Below are 13 films with (100) faces with their electron affinity, minimum direct gap and ionisation energy, each calculated with WC using Quantum ESPRESSO. The calculations use crystal structures relaxed beforehand with another method, PBEsol.

```
crystal            crystal structure                     film  electron affinity (eV)  minimum direct gap (eV)  ionisation energy (eV)
KIO3(100)                     P2_1/m                    8.3 Å                   2.761                      3.6                    6.29
ZrTiO4(100)                     C2/m                   12.1 Å                   4.267                      3.2                    7.36
HfTiO4(100)                     C2/m                   12.1 Å                   4.295                      3.2                    7.40
La2Zn2BiSbO2(100)                  –   8 Å, Bi at the surface                   2.577                      0.2                    2.81
La2Zn2SbPO2(100)                   –    8 Å, P at the surface                   2.190                      0.6                    2.79
Si5Ge(100)                     I-4m2          5.8 Å, H-capped                   3.412                      1.4                    4.78
TiO2(100)                       Pbcn                   11.3 Å                   5.260                      2.5                    7.76
LaZnSbO(100)                       –   8 Å, Sb at the surface                   2.473                      0.5                    2.98
SrHfO3(100)                   I4/mcm                   11.4 Å                   2.098                      4.0                    6.07
YPO4(100)                          –   10 Å, O at the surface                   2.260                      5.2                    7.28
La2Zn2SbAsO2(100)                  –   8 Å, As at the surface                   2.157                      0.7                    2.89
La2Si3N4O3(100)              P-42_1m                    3.9 Å                   1.843                      2.7                    4.51
Y3P3Se2O10(100)                    –  10 Å, Se at the surface                   2.689                      1.9                    4.58
```

Crystals with a higher ionisation energy tend to have a larger minimum direct gap as well, though not in every case. One exception involves TiO2(100) and SrHfO3(100). The ionisation energy of TiO2(100) (7.76 eV) exceeds that of SrHfO3(100) (6.07 eV), while its minimum direct gap (2.5 eV) is smaller than that of SrHfO3(100) (4.0 eV). Among the crystals that contain zinc, 4 in number, the ionisation energy averages 2.87 eV. Among the rest it averages 6.23 eV.